Computed elastic constant C11, density and formation energy of crystals that contain iridium

The following 7 crystals that contain iridium were calculated with r2SCAN in GPAW 26.7.0, and the table reports their elastic constant C11, density and formation energy.

```
crystal	structure	C11 (GPa)	density (g/cm³)	formation energy (eV/atom)
AlIr	CsCl type	340.87	13.5	-1.0202
Al2Ir	antifluorite	204.54	8.1	-0.7712
TaIr3	Cu3Au type	560.84	21.2	-0.7315
LiIr2Si	Heusler	463.65	14.4	-0.7067
LiGa2Ir	Heusler	159.98	10.2	-0.5397
IrSi2	fluorite	212.90	9.0	-0.5178
GaIr	CsCl type	322.00	15.6	-0.4606
```

The densities and elastic constants C11 broadly follow each other: where the density is higher, the elastic constant C11 is mostly higher too. LiGa2Ir and Al2Ir run counter to this tendency. LiGa2Ir has the higher density of the two, 10.2 g/cm³ against 8.1 g/cm³, but a lower elastic constant C11, 159.98 GPa against 204.54 GPa.